**A table of change in volume per atom and distance to the site's neighbours for point defects in crystals that contain sulfur**

The change in volume per atom and distance to the site's neighbours shown below were not measured but calculated, with vdW-DF-C09 in SIESTA, for 9 point defects in crystals that contain sulfur.

```json
[
  {"crystal": "SnS2", "crystal structure": "I4_1/amd", "defect": "Rh-doped, cell of 24 atoms", "change in volume (%)": -2.36, "mean distance to neighbours (Å)": 2.387},
  {"crystal": "Sn2H2S", "crystal structure": "C2/m", "defect": "P-doped, cell of 30 atoms", "change in volume (%)": -1.57, "mean distance to neighbours (Å)": 3.100},
  {"crystal": "Pb2SeS", "crystal structure": "R-3m", "defect": "25% P", "change in volume (%)": -1.28, "mean distance to neighbours (Å)": 2.938},
  {"crystal": "Mo2SeS3", "crystal structure": "P3m1", "defect": "16.7% P", "change in volume (%)": -1.05, "mean distance to neighbours (Å)": 2.441},
  {"crystal": "WS2", "crystal structure": "P6_3/mmc", "defect": "N-doped, +2% biaxial strain in the (0001) plane, cell of 24 atoms", "change in volume (%)": -0.62, "mean distance to neighbours (Å)": 2.028},
  {"crystal": "TaWS4", "crystal structure": "P-6m2", "defect": "25% Cl", "change in volume (%)": -0.02, "mean distance to neighbours (Å)": 2.516},
  {"crystal": "In4Se3S", "crystal structure": "P3m1", "defect": "8.33% Br", "change in volume (%)": 0.57, "mean distance to neighbours (Å)": 2.891},
  {"crystal": "ZrSnS4", "crystal structure": "P3m1", "defect": "12.5% As", "change in volume (%)": 0.58, "mean distance to neighbours (Å)": 2.819},
  {"crystal": "VS2", "crystal structure": "P6_3mc", "defect": "Bi-doped, cell of 24 atoms", "change in volume (%)": 8.65, "mean distance to neighbours (Å)": 2.621}
]
```

Knowing the change in volume per atom of a crystal in this table does not tell us much about its distance to the site's neighbours, since the two show no clear relation here. If we sort the table by distance to the site's neighbours, P-doped Sn2H2S comes out on top with 3.100 Å, and N-doped WS2 sits at the bottom with 2.028 Å.